The maximum zone-centre phonon frequency without LO shift, density and minimum optical phonon frequency shown here for 9 crystals that contain niobium were obtained by calculation, with PBEsol as the method and Quantum ESPRESSO 7.5 as the program.

```
crystal	structure	max. phonon at Γ, no LO shift (cm⁻¹)	density (g/cm³)	min. optical phonon at Γ (cm⁻¹)
NbAlO4	I-4m2	697.5	4.5	168.89
ScNbSi2	Pmn2_1	431.1	5.0	154.92
NbSiC2	R3m	700.3	5.0	136.79
TaNbCN	P4/mmm	573.4	11.6	125.62
Nb2AsC	P6_3/mmc	627.6	8.1	114.80
Nb3Ir	Pm-3n	291.8	11.7	108.86
MgNbC2	P4/mmm	591.9	5.3	78.99
NbVO5	Cm	960.5	4.1	76.58
NbCd2SbAs4	Pmm2	290.7	5.6	21.39
```

On the whole, crystals with a higher maximum zone-centre phonon frequency without LO shift have a lower density, though there are exceptions. One exception is Nb2AsC compared with ScNbSi2. Although the maximum zone-centre phonon frequency without LO shift of Nb2AsC is higher, at 627.6 cm⁻¹ against 431.1 cm⁻¹, its density of 8.1 g/cm³ is higher than the 5.0 g/cm³ of ScNbSi2. Another case runs against the tendency. TaNbCN has a higher maximum zone-centre phonon frequency without LO shift than NbCd2SbAs4, 573.4 cm⁻¹ compared with 290.7 cm⁻¹, but its density of 11.6 g/cm³ is higher than the 5.6 g/cm³ found for NbCd2SbAs4. The density spans from 4.1 g/cm³ for NbVO5 up to 11.7 g/cm³ for Nb3Ir. Compare Nb3Ir with NbCd2SbAs4. The maximum zone-centre phonon frequency without LO shift is almost equal (291.8 cm⁻¹ against 290.7 cm⁻¹), while the density is 11.7 g/cm³ for the one and 5.6 g/cm³ for the other.